### Results for point defects in crystals that contain hydrogen, maximum gap near the Fermi level, maximum shift of a host atom and defect formation energy

Here are maximum gap near the Fermi level, maximum shift of a host atom and defect formation energy for 11 point defects in crystals that contain hydrogen. Every value was calculated with PBE, using VASP 6.6.1.

| crystal | crystal structure | defect | max. gap near the Fermi level (eV) | max. shift of a host atom (Å) | defect formation energy (eV) |
|---|---|---|---|---|---|
| MgMoH2O5 | P-1 | Mo vacancy, cell of 35 atoms | 2.25 | 1.7 | 10.958 |
| CaH2O2 | – | Ca vacancy, sheet, cell of 34 atoms | 3.97 | 1.1 | 9.960 |
| LiHF2 | R-3m | F vacancy, −2% biaxial strain in the (0001) plane, cell of 31 atoms | 2.54 | 0.5 | 6.316 |
| MgZnH4O4 | – | O vacancy (2-fold site), sheet, cell of 19 atoms | 2.48 | 1.0 | 3.514 |
| H4NF | P6_3mc | H vacancy (site 1 of 2), cell of 35 atoms | 3.59 | 0.3 | 3.173 |
| NiH2SO5 | C2/c | Ni interstitial, cell of 37 atoms | 0.95 | 0.2 | 3.159 |
| ZnSiH6 | Imma | Zn vacancy, cell of 31 atoms | 1.42 | 0.4 | 2.733 |
| MgH2 | Pbcn | Li interstitial, cell of 25 atoms | 3.54 | 0.3 | 1.349 |
| KCuH3 | I4/mcm | C interstitial, cell of 31 atoms | 0.37 | 1.6 | 1.271 |
| SrMg2FeH8 | P-3m1 | Li interstitial, cell of 37 atoms | 1.50 | 0.2 | 0.740 |
| NaH | I4/mmm | O interstitial, +1% biaxial strain in the (001) plane, cell of 33 atoms | 3.70 | 1.0 | -3.402 |

The Ca vacancy in CaH2O2 has the largest maximum gap near the Fermi level here (3.97 eV), and the C interstitial in KCuH3 the smallest (0.37 eV). For these crystals, knowing the maximum gap near the Fermi level tells you little about the defect formation energy. All defects here are neutral, with energies given for atoms exchanged with the pure elements.